Calculated mean nearest-neighbour distance and formation energy of crystals that contain copper

In a series of VASP calculations with PBE, the mean nearest-neighbour distance and formation energy were determined for 7 crystals that contain copper, and the table summarizes the outcome. Unlike the other columns, the mean atomic mass was not calculated but derived from the formula of each crystal.

| crystal | structure | mean atomic mass (u) | mean nearest-neighbour distance (Å) | formation energy (eV/atom) |
|---|---|---|---|---|
| Co2CuO3 | I4/mmm | 38.2 | 2.0297 | -0.53 |
| GaIn4CuS8 | F-43m | 60.6 | 2.4280 | -0.52 |
| Al6Co2Ni3Cu | Cm | 43.3 | 2.4745 | -0.56 |
| CoCuSn2 | P-6m2 | 90.0 | 2.5716 | -0.01 |
| BaGaCuP2 | I-4m2 | 66.5 | 2.6432 | -0.58 |
| LaAl8Cu4 | I4/mmm | 46.8 | 2.6610 | -0.31 |
| In3CuAu2PdSn | Pmm2 | 128.4 | 2.7958 | -0.21 |

The calculated mean nearest-neighbour distance reaches its largest value for In3CuAu2PdSn, namely 2.7958 Å, and its smallest for Co2CuO3, namely 2.0297 Å. A general tendency emerges from the data, in that a larger mean nearest-neighbour distance is usually found in crystals with a higher mean atomic mass. An exception to the trend appears when CoCuSn2 is compared with LaAl8Cu4. The mean atomic mass of CoCuSn2, 90.0 u, is higher than that of LaAl8Cu4, 46.8 u, and still its mean nearest-neighbour distance is smaller, 2.5716 Å against 2.6610 Å.